Values of mean nearest-neighbour distance and density for 18 crystals that contain indium. They were calculated in UPET with PET-MAD-S 1.6. Mean atomic mass comes from the formula alone, not from the calculations.

```
crystal        structure  mean atomic mass (u)  mean nearest-neighbour distance (Å)  density (g/cm³)
InAu3               Pmmn                 176.4                               2.9485           15.701
In2Ag9Au            Cmmm                 116.5                               2.9250           10.700
TaInO4              Cmmm                  60.0                               2.0030            8.100
Al2In5N7            R-3m                  51.9                               2.2326            7.584
In3AsP2           I4/mmm                  80.2                               2.7396            6.205
AlGaIn2Sn8P4       P-6m2                  87.5                               2.8255            6.026
AlIn5AsPN4            Cm                  63.6                               2.1564            5.969
InAgSe2            I-42d                  95.2                               2.6197            5.645
In2SbAs              R3m                 106.6                               2.6900            5.601
YAl2Ga4InN8           Cm                  40.5                               1.9516            5.462
Ga5In3As8           P3m1                  80.8                               2.4977            5.377
AlGa3In2Sb6         P3m1                  99.7                               2.6879            5.340
GaIn5As3P3            Cm                  80.1                               2.5247            5.095
In6AsP5               Cm                  76.6                               2.5612            4.859
AlIn3AsP3           Aem2                  67.4                               2.4551            4.494
Al3Ga2InAs3P3         Cm                  54.4                               2.4026            4.028
YInMoSnS8          I-4m2                  56.2                               2.3594            3.690
AlInP2             I-42d                  50.9                               2.4178            3.689
```

A larger mean nearest-neighbour distance mostly goes with a higher mean atomic mass in this table. AlInP2 goes against this: its mean nearest-neighbour distance is larger than that of TaInO4 (2.4178 Å against 2.0030 Å), yet its mean atomic mass is lower (50.9 u against 60.0 u).

For InAu3 and In2Ag9Au, the mean nearest-neighbour distance is close (2.9485 Å, 2.9250 Å). The mean atomic mass is 176.4 u for InAu3 and 116.5 u for In2Ag9Au. For mean nearest-neighbour distance, the top value is 2.9485 Å, for InAu3. The bottom value is 1.9516 Å, for YAl2Ga4InN8.